What follows is a table of 11 crystals of two elements. For each, the Young's modulus and longitudinal speed of sound come from calculations with MS2, carried out in VASP 6.6.1.

```
crystal,structure,Young's modulus (GPa),longitudinal speed of sound (km/s)
TiN,rock salt,500.7,10.35
HfN,rock salt,419.1,6.06
GaN,rock salt,388.6,7.81
TaN,rock salt,315.2,5.79
AlRh,CsCl type,273.9,6.60
InN,rock salt,245.6,5.92
AlNi,CsCl type,213.0,6.88
PbS,rock salt,84.1,3.72
SnSb,rock salt,76.6,3.79
PbSe,rock salt,76.6,3.38
InSb,zinc blende,48.3,3.45
```

There is a general tendency in the table for a higher Young's modulus to go along with a higher longitudinal speed of sound. The tendency does not hold everywhere. Compared with AlNi, TaN has a higher Young's modulus (315.2 GPa against 213.0 GPa) but a lower longitudinal speed of sound (5.79 km/s against 6.88 km/s). If we separate the 5 crystals that contain nitrogen from the rest, the mean Young's modulus comes to 373.8 GPa for that group and 128.8 GPa for the others. No crystal here exceeds TiN in Young's modulus, which reaches 500.7 GPa, and none falls below InSb, at 48.3 GPa.